## Table: band gaps of crystals of space group P3m1

Values of band gaps were calculated for 6 crystals of space group P3m1 using LDA+SOC in GPAW 26.7.0 and are tabulated here. The crystal structures were relaxed with rev-vdW-DF2 before these calculations. Unlike the other columns, the mean atomic mass follows from the formula alone.

```
crystal   band gap (eV)  mean atomic mass (u)
Zn2GeS3             0.8                    50
Zn2GeSe3            0.7                    73
NbW3SeS7            0.0                    79
NbWSe3S             0.0                    91
Zn2GeTe3            0.5                    98
TaMoTe3S            0.0                   115
```

In general, a larger band gap goes with a lower mean atomic mass in this table. Zn2GeTe3 is an exception to this: its band gap is larger than that of NbW3SeS7 (0.5 eV against 0.0 eV), yet its mean atomic mass is higher (98 u against 79 u).